This section looks at 6 crystals of the Cu3Au type. For each of them, the density of states near the Fermi level, bulk modulus and shear modulus were calculated with r2SCAN+rVV10, using the unnamed code.

\begin{tabular}{lrrr}
\hline
crystal & DOS within 0.2 eV of the Fermi level (states/eV per atom) & bulk modulus (GPa) & shear modulus (GPa) \\
\hline
LuMg3 & 0.698 & 44.3 & 14.5 \\
FeCo3 & 0.572 & 207.9 & 71.7 \\
HfIr3 & 0.636 & 310.1 & 174.6 \\
FeIr3 & 0.829 & 320.6 & 165.1 \\
NbIr3 & 0.338 & 348.3 & 228.7 \\
TaIr3 & 0.303 & 360.6 & 235.7 \\
\hline
\end{tabular}

The density of states near the Fermi level ranges from 0.303 states/eV per atom for TaIr3 up to 0.829 states/eV per atom for FeIr3. When the crystals are compared, those with a higher shear modulus usually show a lower density of states near the Fermi level, though there may be exceptions. An exception is HfIr3: its shear modulus is higher than that of FeCo3 (174.6 GPa against 71.7 GPa), yet its density of states near the Fermi level is higher (0.636 states/eV per atom against 0.572 states/eV per atom).